Crystals that contain carbon: density of states near the Fermi level, density and formation energy

This table gives calculated density of states near the Fermi level, density and formation energy for 14 crystals that contain carbon. The calculations used LDA and were run in GPAW.

| crystal | structure | DOS within 0.2 eV of the Fermi level (states/eV per atom) | density (g/cm³) | formation energy (eV/atom) |
|---|---|---|---|---|
| VWMoC | P3m1 | 1.0 | 11.39 | 0.18 |
| WSiC2 | P-4m2 | 0.7 | 8.56 | 0.45 |
| TaMoCN | P4/mmm | 0.6 | 12.36 | −0.61 |
| ZrHfC | R3m | 0.5 | 9.78 | −0.71 |
| WMoSiC | Pmm2 | 0.5 | 10.67 | −0.03 |
| MoSiC2 | P6_3mc | 0.4 | 5.46 | 0.29 |
| Zr2TaC3 | I4/mmm | 0.2 | 9.37 | −0.89 |
| RbC8 | P6/mmm | 0.2 | 2.64 | −0.06 |
| ZrWC2 | P-6m2 | 0.2 | 11.35 | −0.50 |
| Zr2TiC3 | P-3m1 | 0.2 | 6.39 | −0.90 |
| HfTiC2 | P4/mmm | 0.2 | 9.49 | −0.90 |
| Si3GeSnC3 | Pm | 0.1 | 4.75 | 0.27 |
| Si6SnC | R3m | 0.1 | 3.40 | 0.27 |
| Si4GeC | Imm2 | 0.0 | 3.28 | 0.30 |

By density, TaMoCN comes out on top with 12.36 g/cm³ and RbC8 at the bottom with 2.64 g/cm³. Ordering the crystals by rising density of states near the Fermi level puts them roughly in order of rising density too. Compare WSiC2 and ZrWC2. The density of states near the Fermi level is 0.7 states/eV per atom for WSiC2 and 0.2 states/eV per atom for ZrWC2, so WSiC2 has the higher density of states near the Fermi level. Still, its density of 8.56 g/cm³ is lower than the 11.35 g/cm³ of ZrWC2. Crystals that contain tungsten (4 of them) average 10.49 g/cm³ in density, against 6.69 g/cm³ for the remainder.